# Table of density, effective electron mass and volume per atom for crystals of four elements

In this round I calculated density, effective electron mass and volume per atom for 14 crystals of four elements using tblite with GFN1-xTB, and I list the values here. The column of mean atomic mass is derived from the formula of each crystal rather than calculated.

| crystal | structure | mean atomic mass (u) | density (g/cm³) | electron mass (mₑ) | volume per atom (Å³) |
|---|---|---|---|---|---|
| AlB3PN3 | Imm2 | 16.6 | 2.470 | 0.862 | 11.1 |
| AlB5P3N3 | C2 | 18.0 | 2.017 | 0.734 | 14.8 |
| AlB3P2N2 | Imm2 | 18.7 | 2.340 | 2.183 | 13.3 |
| ZrSi8SnC10 | R3m | 27.7 | 3.837 | 4.247 | 12.0 |
| Si4GeSnC6 | Cm | 31.3 | 4.446 | 0.453 | 11.7 |
| HfSi4GeN8 | I-4 | 34.0 | 4.989 | 1.197 | 11.3 |
| HfSi4GeC6 | P3m1 | 36.3 | 4.927 | 3.848 | 12.2 |
| Si2Ge3SnC6 | Cm | 38.7 | 5.327 | 0.412 | 12.1 |
| W2Mo2SeS7 | P3m1 | 71.9 | 6.826 | 0.879 | 17.5 |
| W2Mo2SeS7 | Cm | 71.9 | 6.813 | 0.848 | 17.5 |
| W2Mo2Se5S3 | P3m1 | 87.6 | 7.888 | 0.945 | 18.4 |
| W3MoSe4S4 | Pm | 91.0 | 8.392 | 0.886 | 18.0 |
| W2Mo2Se7S | P3m1 | 95.4 | 8.319 | 0.995 | 19.0 |
| NaLiAg6I8 | F-43m | 105.8 | 4.922 | 0.314 | 35.7 |

I looked for a trend between mean atomic mass and effective electron mass but found none that is clear in these data. Of the crystals in the table, ZrSi8SnC10 has the largest effective electron mass (4.247 mₑ) and NaLiAg6I8 the smallest effective electron mass (0.314 mₑ). Whether all of these crystals can actually be made is not shown by calculations like these, and some of them exist only on paper.